# Calculated net spin moment per atom, density and volume per atom of crystals that contain silicon

The table below gives the net spin moment per atom, density and volume per atom of 6 crystals that contain silicon. All values come from PBEsol calculations carried out in the unnamed plane-wave code.

| crystal | structure | net moment per atom (μB) | density (g/cm³) | volume per atom (Å³) |
|---|---|---|---|---|
| La2NiSiO6 | P4/mmm | 0.048 | 7.111 | 10.756 |
| Al3Co8Si5 | P1 | 0.171 | 6.543 | 10.989 |
| Mn3Si | Pm-3n | 0.400 | 7.548 | 10.609 |
| V2Mn2SiGe | P4mm | 0.493 | 6.830 | 12.662 |
| Er2Si2O7 | C2/m | 0.545 | 5.924 | 12.809 |
| Co6SiGe2 | P-6 | 0.613 | 8.784 | 11.068 |

For the volume per atom, Er2Si2O7 marks the upper end of the table at 12.809 Å³, and Mn3Si marks the lower end at 10.609 Å³. A larger net spin moment per atom tends to go with a larger volume per atom in this table. Mn3Si and La2NiSiO6 depart from the trend. With a net spin moment per atom of 0.400 μB, Mn3Si exceeds La2NiSiO6 (0.048 μB), yet the volume per atom of Mn3Si, 10.609 Å³, is smaller than that of La2NiSiO6, 10.756 Å³.